### The lattice parameter c, volume per atom and formation energy of crystals of space group I4/mcm that contain germanium from calculation

Below are the lattice parameter c, volume per atom and formation energy of 8 crystals of space group I4/mcm that contain germanium. They were calculated, not measured. The method was PBE+U, and the program was VASP 6.6.1. Unlike the other columns, the mean atomic mass is fixed by the formula.

```
crystal	c (Å)	volume per atom (Å³)	mean atomic mass (u)	formation energy (eV/atom)
GdCo9Ge4	11.800	13.03	70	-0.253
EuCo9Ge4	11.876	13.26	69	-0.202
EuNi9Ge4	11.810	13.40	69	-0.352
EuFe4Co5Ge4	11.778	13.74	69	-0.150
Gd3Ag4Ge	11.793	23.82	122	-0.332
Gd3Hg4Ge	12.177	25.37	168	-0.481
EuGd4Si2Ge	13.974	26.06	114	-0.597
PrEu4Si2Ge	15.290	29.96	110	-0.487
```

Where the lattice parameter c is larger, the formation energy is mostly lower. An exception appears with EuCo9Ge4 and Gd3Ag4Ge. With 11.876 Å, EuCo9Ge4 has the larger lattice parameter c, while Gd3Ag4Ge has 11.793 Å. The formation energy of EuCo9Ge4, −0.202 eV/atom, is higher than the −0.332 eV/atom of Gd3Ag4Ge. The lattice parameter c ranges from 11.778 Å for EuFe4Co5Ge4 to 15.290 Å for PrEu4Si2Ge. Split the table into the 3 crystals that contain cobalt and the others. The mean lattice parameter c is 11.818 Å in the first group. It is 13.009 Å in the second. The lattice parameter c is almost equal for EuNi9Ge4 and EuFe4Co5Ge4, at 11.810 Å and 11.778 Å. The formation energy is not. It is −0.352 eV/atom for EuNi9Ge4 and −0.150 eV/atom for EuFe4Co5Ge4.